# Computed refractive index, effective electron mass and band gap of crystals that contain selenium

This table covers 6 crystals that contain selenium. Their refractive index, effective electron mass and band gap were obtained from calculations with r2SCAN+D4 in the unnamed code. The geometries used here come from an earlier relaxation with r2SCAN. The mean atomic mass is given by the composition alone and requires no calculation of the crystal.

| crystal | structure | long-wavelength refractive index | mean atomic mass (u) | electron mass (mₑ) | band gap (eV) |
|---|---|---|---|---|---|
| BeCd2Se3 | Cc | 2.51 | 78.46 | 0.15 | 1.78 |
| AlGaCdSe4 | I-4 | 2.44 | 75.00 | 0.19 | 2.39 |
| Li2In2SeS3 | C2 | 2.19 | 52.33 | 0.30 | 2.50 |
| CuAg2Se2C3SN3 | Cm | 1.95 | 45.61 | 0.53 | 2.16 |
| CuAg2Se3C3N3 | Cm | 1.95 | 49.52 | 0.47 | 2.03 |
| CuAg2SeC3S2N3 | Cm | 1.94 | 41.70 | 0.54 | 2.25 |

Sorting the table by effective electron mass gives the exact reverse of the order by mean atomic mass, with no exceptions. The mean effective electron mass is 0.51 mₑ for the 3 crystals that contain copper and 0.21 mₑ for all other crystals in the table.